Below are maximum atomic spin moment and maximum gap near the Fermi level of 16 point defects in crystals that contain fluorine. All values were calculated in SIESTA with PBE. All calculations used structures relaxed earlier with PBEsol.

```
crystal	crystal structure	defect	max. spin moment of an atom (μB)	max. gap near the Fermi level (eV)
RbF	rock salt	S-doped, cell of 32 atoms	0.796	4.1
CoF2	P4_2/mnm	F interstitial, cell of 25 atoms	2.759	0.2
BaSr3F8	Pm-3m	Cs-doped, cell of 24 atoms	0.076	6.8
LuYF6	P2/m	F vacancy (next to 3 F, 2 Lu and 1 Y), cell of 31 atoms	0.214	5.3
CsCdF3	cubic perovskite	8.33% O	0.920	3.0
K2Na3F5	R-3m	H interstitial, cell of 31 atoms	0.574	2.6
Cs2PdF6	Fm-3m	Au-doped, cell of 36 atoms	0.394	0.8
MnF2	P4_2/mnm	Cu-doped, cell of 24 atoms	4.566	2.1
Mg3CdF8	Pmmm	Mg vacancy (site 3 of 3), cell of 35 atoms	0.249	5.0
LiF	rock salt	S-doped, cell of 32 atoms	0.692	6.3
Rb2MgF4	I4/mmm	Na-doped, cell of 35 atoms	0.125	6.5
MgFeF4	Cmmm	Fe vacancy, cell of 23 atoms	4.093	1.6
BaClF	P4/nmm	Cl vacancy, cell of 23 atoms	0.156	4.7
PbClF	Pmmn	Se-doped, −2% biaxial strain in the (100) plane, cell of 24 atoms	0.424	2.3
LuYO2F2	R3m	S-doped, cell of 24 atoms	0.527	4.6
CaHfO2F2	R3m	Ca vacancy, cell of 23 atoms	0.391	4.5
```

Where the maximum atomic spin moment is larger, the maximum gap near the Fermi level is mostly smaller. S-doped RbF is an exception: its maximum atomic spin moment is larger than that of Au-doped Cs2PdF6 (0.796 μB against 0.394 μB), yet its maximum gap near the Fermi level is larger (4.1 eV against 0.8 eV). The maximum atomic spin moment hardly separates Au-doped Cs2PdF6 (0.394 μB) from the Ca vacancy in CaHfO2F2 (0.391 μB), while the maximum gap near the Fermi level does, at 0.8 eV and 4.5 eV.